### Density, formation energy and mean nearest-neighbour distance for a set of crystals of space group C2/m

We report the density, formation energy and mean nearest-neighbour distance of 6 crystals of space group C2/m. The values were obtained from PBEsol calculations in GPAW 26.7.0.

| crystal | density (g/cm³) | formation energy (eV/atom) | mean nearest-neighbour distance (Å) |
|---|---|---|---|
| ZnCd2O3 | 7.15 | -0.9032 | 2.0934 |
| Hf3CN2 | 13.57 | -1.6427 | 2.2596 |
| VP2 | 4.68 | -0.7334 | 2.3609 |
| NbVGa6 | 7.78 | -0.2998 | 2.6291 |
| CaAl2Ga2 | 3.80 | -0.2782 | 2.6843 |
| CaZnAg | 5.58 | -0.2902 | 2.7790 |

Crystals with a larger mean nearest-neighbour distance tend to have a higher formation energy as well. A departure from this pattern appears for Hf3CN2 and ZnCd2O3. The mean nearest-neighbour distance is larger for Hf3CN2 (2.2596 Å) than for ZnCd2O3 (2.0934 Å), yet the formation energy is lower for Hf3CN2 (-1.6427 eV/atom) than for ZnCd2O3 (-0.9032 eV/atom). CaAl2Ga2 shows the highest formation energy, -0.2782 eV/atom. At the other end, Hf3CN2 has the lowest formation energy, -1.6427 eV/atom.